Here the calculated formation energy and mean nearest-neighbour distance are shown for 11 crystals that contain zirconium. The values come from PBEsol calculations carried out in VASP. The mean atomic mass in the table is not a result of the calculations. It follows directly from the chemical formula.

```
crystal,structure,formation energy (eV/atom),mean atomic mass (u),mean nearest-neighbour distance (Å)
ZrW3Si4,Cmc2_1,-0.2318,94.39,2.51
Zr2AuSe4,spinel,-1.0124,99.33,2.57
Zr3Hf2N5,R-3m,-1.9806,70.07,2.25
ZrVS4,Pc,-1.0746,45.07,2.40
Zr2Hf3TiN6,P2/m,-1.9545,70.82,2.22
Zr2GaAuO6,Pmm2,-2.2106,54.51,2.01
Zr2MoC2N,P3m1,-0.8621,52.74,2.24
ZrTaC2,P4/nmm,-0.8062,74.05,2.22
ZrHfTaN3,P3m1,-1.6924,82.11,2.22
ZrGe3O8,P2/c,-2.0932,36.43,1.91
ZrHf2WO8,P-4m2,-3.0570,63.34,2.08
```

The largest mean nearest-neighbour distance in the table belongs to Zr2AuSe4 (2.57 Å), and the smallest to ZrGe3O8 (1.91 Å). In this table, a larger mean nearest-neighbour distance mostly goes along with a higher formation energy. ZrTaC2 and Zr3Hf2N5 are one counterexample. The mean nearest-neighbour distance of Zr3Hf2N5 (2.25 Å) is larger than that of ZrTaC2 (2.22 Å), but the formation energy of Zr3Hf2N5 (-1.9806 eV/atom) is lower than that of ZrTaC2 (-0.8062 eV/atom).